# Log entry: formation energy and mean nearest-neighbour distance of crystals of space group C2

Table of formation energy and mean nearest-neighbour distance for 10 crystals of space group C2. The calculations were done in UPET with PET-OMat-S.

| crystal | formation energy (eV/atom) | mean nearest-neighbour distance (Å) |
|---|---|---|
| Ti2TaAl2W3 | -0.145 | 2.59 |
| Fe3RuN | 0.199 | 1.92 |
| Al2GaIn2As5 | -0.345 | 2.52 |
| Mg2Cd2TeSe3 | -0.863 | 2.65 |
| Si3Ge2SnN8 | -0.451 | 1.78 |
| K2Hg3Ge2Se8 | -0.508 | 2.56 |
| Zn2Si2As3P | -0.220 | 2.35 |
| Sc2Cu2SeS3 | -1.112 | 2.38 |
| ScAlIn2N4 | -0.542 | 2.19 |
| GaAlAs2 | -0.405 | 2.48 |

Mean nearest-neighbour distance and formation energy look unrelated in this set, at least as far as we can tell from the table. The formation energy of Fe3RuN is highest in the table at 0.199 eV/atom, while that of Sc2Cu2SeS3 is lowest at -1.112 eV/atom.